The table below covers 11 crystals that contain cobalt. The density of states at the Fermi level and net spin moment per atom in it were calculated with r2SCAN, using the unnamed plane-wave code. Before these calculations, the crystal structures had already been relaxed with PBE. The mean atomic mass column is just worked out from the formula of each crystal.

<table>
<tr><th>crystal</th><th>DOS at the Fermi level (states/eV per atom)</th><th>net moment per atom (μB)</th><th>mean atomic mass (u)</th></tr>
<tr><td>FeCoNi2 (P4/mmm)</td><td>0.621</td><td>1.519</td><td>58.0</td></tr>
<tr><td>Mn3Co3AsP2 (P-62m)</td><td>0.384</td><td>1.066</td><td>53.2</td></tr>
<tr><td>Fe5Co2Ni3 (P4/mmm)</td><td>0.818</td><td>1.974</td><td>57.3</td></tr>
<tr><td>FeCo (CsCl type)</td><td>0.324</td><td>2.424</td><td>57.4</td></tr>
<tr><td>Cd4Co3 (C2/m)</td><td>0.373</td><td>0.686</td><td>89.5</td></tr>
<tr><td>Mn3Co3SbAsP (P-6)</td><td>0.468</td><td>1.363</td><td>63.3</td></tr>
<tr><td>Mn3CoTe4 (C2/m)</td><td>0.537</td><td>0.338</td><td>91.8</td></tr>
<tr><td>FeCoPd2 (P4/mmm)</td><td>0.448</td><td>1.486</td><td>81.9</td></tr>
<tr><td>Fe5Co2Pd3 (P4/mmm)</td><td>0.449</td><td>2.015</td><td>71.6</td></tr>
<tr><td>MgCoAu (Amm2)</td><td>0.469</td><td>0.614</td><td>93.4</td></tr>
<tr><td>ZnCoPdPt (Pmm2)</td><td>0.394</td><td>0.618</td><td>106.5</td></tr>
</table>

For density of states at the Fermi level, the two ends are Fe5Co2Ni3 at 0.818 states/eV per atom and FeCo at 0.324 states/eV per atom. So here the density of states at the Fermi level doesn't follow the net spin moment per atom in any obvious way.